## Calculated minimum direct gaps of crystals of space group P-3m1 that contain oxygen

This table gives calculated values of minimum direct gaps for 9 crystals of space group P-3m1 that contain oxygen. The calculations were done with G0W0@PBEsol in VASP. A separate method, PBE, was used to relax the crystal structures before these calculations were run. The mean atomic mass is included for comparison. It follows from the formula rather than from the calculations.

| crystal | minimum direct gap (eV) | mean atomic mass (u) |
|---|---|---|
| CsAu3O2 | 3.3 | 125.97 |
| CsCu3O2 | 2.5 | 59.26 |
| GaInCu2O4 | 2.0 | 46.95 |
| AlInCu2O4 | 2.4 | 41.61 |
| NaCoO2 | 1.7 | 28.48 |
| La2O3 | 5.6 | 65.16 |
| YScAl2O6 | 6.0 | 28.38 |
| ScInCu2O4 | 2.0 | 43.86 |
| ScGaCu2O4 | 2.6 | 38.22 |

Sorting the table by mean atomic mass does not put the minimum direct gap into any recognisable order. If we pick out the 5 crystals that contain copper, their average minimum direct gap is 2.3 eV. For the others, it is 4.1 eV. The minimum direct gap ranges from 1.7 eV for NaCoO2 up to 6.0 eV for YScAl2O6. Two crystals can share nearly the same mean atomic mass and still differ in minimum direct gap: NaCoO2 has 28.48 u and 1.7 eV, while YScAl2O6 has 28.38 u and 6.0 eV.